Calculated values of the density and transverse speed of sound follow for 11 crystals that contain lithium. The method is SevenNet-0, and the program is SevenNet 0.13.0. The calculations leave open whether each of these crystals can be made. Some have so far only been described on paper.

\begin{tabular}{lrrr}
\hline
crystal & structure & density (g/cm³) & transverse speed of sound (km/s) \\
\hline
LiTaSe2 & P6\_3/mmc & 7.769 & 1.76 \\
LiHf2InO6 & R3 & 7.648 & 2.59 \\
Na3LiTa4O12 & R32 & 6.898 & 3.11 \\
LiScRhSb & F-43m & 6.830 & 1.69 \\
LiTaNbAgO6 & R3 & 6.682 & 2.40 \\
Li3IrN & Pm-3m & 6.529 & 1.70 \\
Li2NbBiO6 & R-3 & 5.818 & 3.16 \\
LiRuN & P6\_3mc & 5.298 & 1.53 \\
Li6Hf2Se7 & C2/c & 4.888 & 2.03 \\
LiAlSe2 & R3m & 3.369 & 2.14 \\
NaLiSc2F8 & P2/m & 3.094 & 2.25 \\
\hline
\end{tabular}

- No clear connection between the density and the transverse speed of sound can be seen here.
- Compare LiTaSe2 and LiHf2InO6: density 7.769 g/cm³ and 7.648 g/cm³, transverse speed of sound 1.76 km/s and 2.59 km/s. The first pair is close, the second is not.
- In the table, LiTaSe2 has the highest density, at 7.769 g/cm³, and NaLiSc2F8 has the lowest density, at 3.094 g/cm³.
- The 3 crystals that contain tantalum have a mean density of 7.116 g/cm³. The others have a mean of 5.434 g/cm³.